Table of mean nearest-neighbour distance and density of states near the Fermi level for films that contain sodium

The table holds the mean nearest-neighbour distance and density of states near the Fermi level of 12 films that contain sodium. All values are my own calculations with PBE, run in VASP 6.6.1.

```
crystal             crystal structure                    film  mean nearest-neighbour distance (Å)  DOS within 0.2 eV of the Fermi level (states/eV per atom)
NaCuAs(11-20)                P6_3/mmc                   4.1 Å                               2.5109                                                      0.916
Na2Fe2SnAs(100)                     –  8 Å, Sn at the surface                               2.5770                                                      0.882
Na3Y3Zn2InAg3(110)                  –  8 Å, Zn at the surface                               3.0608                                                      0.853
Na2GaFe2As(100)                     –  8 Å, Ga at the surface                               2.5377                                                      0.763
NaYInAg(110)                        –  8 Å, In at the surface                               3.1151                                                      0.749
NaTl(110)                           –  8 Å, Na at the surface                               3.2799                                                      0.669
NaTl3Cd2(110)                       –  8 Å, Cd at the surface                               3.2877                                                      0.649
NaBi(110)                      P4/mmm                  12.2 Å                               3.3737                                                      0.613
NaMnP(100)                     P4/nmm                   5.6 Å                               2.5119                                                      0.545
NaLiFe2As2(100)                     –  8 Å, Na at the surface                               2.4440                                                      0.529
NaFeAs(100)                         –  8 Å, As at the surface                               2.5181                                                      0.515
NaHg(001)                        Cmcm                  10.7 Å                               3.1926                                                      0.369
```

NaCuAs(11-20) has the highest density of states near the Fermi level in the table, 0.916 states/eV per atom, and NaHg(001) the lowest, 0.369 states/eV per atom. There is no clear tendency linking the mean nearest-neighbour distance to the density of states near the Fermi level among these crystals.